### Minimum optical phonon frequency, maximum zone-centre phonon frequency without LO shift and volume per atom of crystals that contain aluminium

The minimum optical phonon frequency, maximum zone-centre phonon frequency without LO shift and volume per atom shown here for 8 crystals that contain aluminium were not measured but calculated, with SevenNet-l3i5 as implemented in SevenNet.

| crystal | structure | min. optical phonon at Γ (cm⁻¹) | max. phonon at Γ, no LO shift (cm⁻¹) | volume per atom (Å³) |
|---|---|---|---|---|
| ZnAlCuAs2 | Pmmm | 40.16 | 260 | 20.460 |
| Al5CuIr | Cm | 93.84 | 395 | 15.076 |
| Al2Ga3AsP4 | Imm2 | 78.53 | 399 | 21.277 |
| AlGa2AsN4 | P-42m | 125.08 | 625 | 12.169 |
| Ba2AlSbO6 | P4/mmm | 107.33 | 628 | 13.297 |
| NaLiAl2O4 | C2/m | 184.29 | 670 | 9.112 |
| LiAlSn2O6 | R3 | 144.46 | 671 | 10.932 |
| NbAlO4 | P2_12_12 | 92.29 | 790 | 10.553 |

In most cases, a larger volume per atom was accompanied by a lower minimum optical phonon frequency. This did not hold for AlGa2AsN4 and NbAlO4. The volume per atom of AlGa2AsN4, 12.169 Å³, exceeded that of NbAlO4, 10.553 Å³, but the minimum optical phonon frequency of AlGa2AsN4 was higher, at 125.08 cm⁻¹ against 92.29 cm⁻¹. For the rest of the table the mean minimum optical phonon frequency was 84.40 cm⁻¹, whereas for the 4 crystals that contain oxygen it was 132.09 cm⁻¹. The highest minimum optical phonon frequency in the table was found for NaLiAl2O4 (184.29 cm⁻¹), the lowest for ZnAlCuAs2 (40.16 cm⁻¹).

These results did not settle which of the crystals could actually be made. Some of them were purely hypothetical.